# Crystals of space group Pm that contain oxygen and their band gaps

For this table we took 11 crystals of space group Pm that contain oxygen and ran LAK calculations in VASP to get their band gaps. All the crystal structures had been relaxed beforehand with PBE, and those were the structures the calculations used. The mean atomic mass was simply worked out from each formula and was not part of the calculated results.

```
crystal     band gap (eV)  mean atomic mass (u)
Ti2SnPb3O9            2.7                    65
HfWO5                 1.0                    63
ZrHf2SnO8             3.4                    58
Ta3NbO10              2.6                    57
HfMoO5                1.0                    51
SrPbS2O6              4.2                    45
CaZn3O4               1.9                    38
MgZn3O4               1.9                    36
HfTiSi2O8             2.3                    34
MgZnO2                2.3                    30
Li6AsPO8              5.3                    17
```

The mean atomic masses and band gaps in the table did not line up in any clear way.